### Calculated bulk modulus and shear modulus of crystals that contain silicon

The bulk modulus and shear modulus of 10 crystals that contain silicon are shown below. They were computed with SevenNet 0.13.0 at the SevenNet-0 level.

| crystal | bulk modulus (GPa) | shear modulus (GPa) |
|---|---|---|
| Co3PdSi2Ge2 (Pm) | 159.1 | 45.47 |
| Ta2Si3Ge (Amm2) | 163.6 | 33.03 |
| Ni6Pd2SiGe7 (Pm) | 136.0 | 27.87 |
| Si6GeSnC6 (R3m) | 154.0 | 66.29 |
| NbSi7C8 (Cm) | 194.9 | 99.32 |
| ScIrSi3 (I4mm) | 129.5 | 22.36 |
| Ni6Si5Ge (Pm) | 170.4 | 32.73 |
| SiGeSn2 (Pm) | 47.6 | 14.71 |
| W2MoSi6 (Fmmm) | 215.4 | 62.43 |
| Pd4Si3Ge (P2_1/m) | 129.4 | 26.31 |

The table shows a tendency. The higher the bulk modulus, the higher the shear modulus, in most cases. Ni6Si5Ge and Si6GeSnC6 are an exception. Ni6Si5Ge has the higher bulk modulus (170.4 GPa against 154.0 GPa). Yet its shear modulus is lower, at 32.73 GPa against 66.29 GPa.